For 15 crystals that contain niobium we calculated the densities of states near the Fermi level with PBE, using GPAW 26.7.0. The results are collected in the table below. The geometries were taken from earlier relaxations performed with PBE+D3(BJ). The mean atomic mass given in the table is derived from the composition alone and is not a result of the calculations.

| crystal | DOS within 0.2 eV of the Fermi level (states/eV per atom) | mean atomic mass (u) |
|---|---|---|
| NbInSe2S2 (P3m1) | 0.89 | 71.6 |
| NbVS4 (P-6m2) | 0.62 | 45.3 |
| TaNbS4 (Cm) | 0.74 | 67.0 |
| NbO2 (P6_3/mmc) | 0.70 | 41.6 |
| HfNbSe4 (P2/m) | 0.42 | 97.9 |
| ScNbSb2Cl2 (P-6m2) | 0.76 | 75.4 |
| Nb2TeSe3 (P3m1) | 0.87 | 91.7 |
| NbBiSe4 (P-6m2) | 0.85 | 103.0 |
| NbSbH8 (Cmmm) | 0.29 | 22.3 |
| NbSn2Se6 (C2/m) | 0.26 | 89.4 |
| NbSnSe2S2 (P2/m) | 0.46 | 72.3 |
| NbBiSe2S2 (P3m1) | 0.79 | 87.3 |
| NbMoS4 (Cm) | 0.49 | 52.8 |
| NbSeS (P-6m2) | 0.89 | 68.0 |
| Nb2SeS3 (P3m1) | 0.88 | 60.2 |

No clear relationship between the density of states near the Fermi level and the mean atomic mass is apparent in this table.